## Crystals of space group P-3m1, computed Fermi velocity, mean nearest-neighbour distance and lattice parameter c

For 7 crystals of space group P-3m1, the Fermi velocity, mean nearest-neighbour distance and lattice parameter c were calculated in VASP 6.6.1 with LAK. The results are tabulated here. The mean atomic mass requires no calculation beyond the formula.

| crystal | mean Fermi velocity (×10⁵ m/s) | mean atomic mass (u) | mean nearest-neighbour distance (Å) | c (Å) |
|---|---|---|---|---|
| AlAuTe2 | 5.2 | 120 | 2.918 | 7.16 |
| Nb2CN | 4.2 | 53 | 2.229 | 5.53 |
| VMoC2 | 2.9 | 43 | 2.153 | 5.43 |
| TaMoC2 | 3.9 | 75 | 2.250 | 5.65 |
| CrMoC2 | 2.9 | 43 | 2.112 | 5.47 |
| CoAuAs2 | 3.8 | 101 | 2.500 | 5.40 |
| TaMoN2 | 6.0 | 76 | 2.221 | 5.82 |

A higher Fermi velocity mostly goes with a larger lattice parameter c in this table. Compare CoAuAs2 and CrMoC2: Fermi velocity 3.8 ×10⁵ m/s against 2.9 ×10⁵ m/s, lattice parameter c 5.40 Å against 5.47 Å. Despite the higher Fermi velocity, CoAuAs2 has the smaller lattice parameter c.